Computed volume per atom and effective hole mass of crystals of two elements

For 13 crystals of two elements, volume per atom and effective hole mass were calculated with LAK in VASP 6.6.1. The table sums up what came out.

\begin{tabular}{lrr}
\hline
crystal & volume per atom (Å³) & hole mass (mₑ) \\
\hline
PbCl2 (P4\_2/mnm) & 34.8 & 1.451 \\
InP (zinc blende) & 26.7 & 0.206 \\
GaP (zinc blende) & 21.0 & 0.249 \\
Pb2O3 (P2\_1/c) & 16.1 & 2.491 \\
TeO2 (P4\_12\_12) & 15.4 & 2.120 \\
Sn2O3 (P2\_1/c) & 14.4 & 1.415 \\
Ta2O5 (Pmmn) & 14.1 & 2.207 \\
SnO2 (rutile) & 12.3 & 1.461 \\
GaN (wurtzite) & 11.8 & 0.453 \\
ZrO2 (Pca2\_1) & 11.7 & 1.960 \\
TiO2 (Pbcn) & 10.5 & 1.133 \\
AlN (wurtzite) & 10.5 & 0.708 \\
TiO2 (fluorite) & 9.4 & 0.582 \\
\hline
\end{tabular}

There is no obvious pattern connecting effective hole mass with volume per atom in the table.